### Substitution energy, maximum gap near the Fermi level, change in volume per atom and distance to the site's neighbours computed for point defects in crystals that contain silicon

What follows is a table of substitution energy, maximum gap near the Fermi level, change in volume per atom and distance to the site's neighbours for 15 point defects in crystals that contain silicon, computed with r2SCAN in the unnamed code.

```
crystal	crystal structure	defect	substitution energy (eV)	max. gap near the Fermi level (eV)	change in volume (%)	mean distance to neighbours (Å)
Cu2HgSiTe4	I-42m	Se-doped, cell of 32 atoms	-0.29	0.240	-1.26	2.510
SiGeSnN4	P2_1/m	Ga-doped, cell of 28 atoms	-0.28	2.184	-1.91	1.920
SiSn	R3m	Ge-doped, cell of 30 atoms	-0.22	0.616	0.36	2.642
SiGe	P2_1	Ga-doped, cell of 32 atoms	0.32	0.544	0.44	2.416
Si2GeSn	R3m	B-doped, cell of 28 atoms	0.66	0.336	-3.04	2.231
SrSiO3	cubic perovskite	Ba-doped, cell of 40 atoms	1.52	3.563	1.43	2.643
ZnCu2SiSe4	I-4	In-doped, cell of 32 atoms	1.66	0.791	2.84	2.704
ZnSiN2	Pna2_1	Cu-doped, cell of 32 atoms	2.25	2.809	-0.14	2.047
CdSiP2	I-42d	Bi-doped, cell of 40 atoms	2.55	0.521	1.31	2.768
Zn2SiSnO6	R3	Ag-doped, cell of 40 atoms	4.05	2.007	2.26	2.152
SiN2	Pa-3	Sn-doped, cell of 48 atoms	4.84	5.261	2.95	2.072
K6Si2O7	P2_1/c	N-doped, cell of 30 atoms	5.28	1.964	1.04	1.730
Si3N4	P6_3/m	Rh-doped, cell of 42 atoms	7.43	2.182	1.37	1.954
MgSiO3	R-3	Au-doped, cell of 70 atoms	8.94	3.771	1.74	2.251
MgZnSiGeO6	R3	Sb-doped, cell of 40 atoms	9.03	2.878	6.36	2.298
```

There is a tendency for a higher substitution energy to go with a larger change in volume per atom. It is a tendency, not a strict rule. The tendency does not hold for N-doped K6Si2O7 and In-doped ZnCu2SiSe4. Although N-doped K6Si2O7 has a higher substitution energy (5.28 eV against 1.66 eV), its change in volume per atom (1.04 %) is smaller than that of In-doped ZnCu2SiSe4 (2.84 %). Of the crystals in the table, Sb-doped MgZnSiGeO6 has the largest change in volume per atom (6.36 %) and B-doped Si2GeSn the smallest change in volume per atom (-3.04 %). With a substitution energy of 8.94 eV, Au-doped MgSiO3 is very close to Sb-doped MgZnSiGeO6 at 9.03 eV. Even so, the change in volume per atom of Au-doped MgSiO3 is 1.74 %, clearly apart from the 6.36 % of Sb-doped MgZnSiGeO6. The 4 crystals that contain zinc have a mean change in volume per atom of 2.83 %, the others one of 0.40 %.

All defects here are neutral. Their energies are for atoms exchanged with the pure elements.